### Results for crystals that contain calcium: volume per atom, elastic constant C44 and elastic constant C12

The volume per atom, elastic constant C44 and elastic constant C12 of 11 crystals that contain calcium were computed at the PET-OMat-S level with UPET. The table below gives the results. No calculation was needed for the mean atomic mass, which followed from the formula.

<table>
<tr><th>crystal</th><th>structure</th><th>mean atomic mass (u)</th><th>volume per atom (Å³)</th><th>C44 (GPa)</th><th>C12 (GPa)</th></tr>
<tr><td>CaSm</td><td>P4/mmm</td><td>95</td><td>36.7</td><td>18</td><td>3.7</td></tr>
<tr><td>CaIn</td><td>CsCl type</td><td>77</td><td>28.9</td><td>34</td><td>34.4</td></tr>
<tr><td>Ca6PbBiN2</td><td>Fm-3m</td><td>68</td><td>23.8</td><td>45</td><td>28.8</td></tr>
<tr><td>CaMgTeSe</td><td>R3m</td><td>68</td><td>26.6</td><td>28</td><td>29.5</td></tr>
<tr><td>CaHfNi10</td><td>P6/mmm</td><td>67</td><td>13.1</td><td>71</td><td>111.0</td></tr>
<tr><td>Ca3Ag3AsP2</td><td>P-6</td><td>65</td><td>20.7</td><td>40</td><td>39.6</td></tr>
<tr><td>CsRbCa2Cl6</td><td>P4/mmm</td><td>51</td><td>32.3</td><td>9</td><td>10.1</td></tr>
<tr><td>CaYMg4</td><td>P-6m2</td><td>38</td><td>26.9</td><td>17</td><td>25.7</td></tr>
<tr><td>Ca4P2O</td><td>I4/mmm</td><td>34</td><td>22.0</td><td>41</td><td>24.9</td></tr>
<tr><td>CaLiP</td><td>P-62m</td><td>26</td><td>19.5</td><td>46</td><td>26.0</td></tr>
<tr><td>Ca2MgNiO6</td><td>P4/mmm</td><td>26</td><td>11.6</td><td>3</td><td>59.5</td></tr>
</table>

In general, the volume per atom was smaller where the elastic constant C12 was higher. An exception appeared between CaIn and Ca4P2O. The elastic constant C12 was 34.4 GPa for CaIn and 24.9 GPa for Ca4P2O, but the volume per atom was 28.9 Å³ and 22.0 Å³, so the volume per atom of CaIn was larger. The highest elastic constant C12 in the table belonged to CaHfNi10 (111.0 GPa), the lowest to CaSm (3.7 GPa).